Calculated values of work function and density of states near the Fermi level are given below for 6 films with (111) faces. All calculations were performed with r2SCAN+D3(BJ) in VASP. The crystal structures had been relaxed beforehand with PBE.

| crystal | crystal structure | film | work function (eV) | DOS within 0.2 eV of the Fermi level (states/eV per atom) |
|---|---|---|---|---|
| LuH2(111) | fluorite | 8.7 Å | 2.93 | 0.13 |
| Lu5H8I2(111) | – | 14 Å, I at the surface | 3.50 | 0.14 |
| Lu5H8Br2(111) | – | 14 Å, Br at the surface | 3.77 | 0.13 |
| CeSn3(111) | Cu3Au type | 10.9 Å | 3.81 | 1.49 |
| Cu(111) | fcc | 12.6 Å | 4.78 | 0.31 |
| Lu5H8N2(111) | – | 14 Å, N at the surface | 6.46 | 0.58 |

- Where the density of states near the Fermi level is higher, the work function is usually larger too.
- An exception is seen for Lu5H8I2(111) and Lu5H8Br2(111): Lu5H8I2(111) has the higher density of states near the Fermi level of the two (0.14 states/eV per atom against 0.13 states/eV per atom), yet its work function is smaller (3.50 eV against 3.77 eV).
- Of the listed crystals, Lu5H8N2(111) has the largest work function, at 6.46 eV, and LuH2(111) the smallest, at 2.93 eV.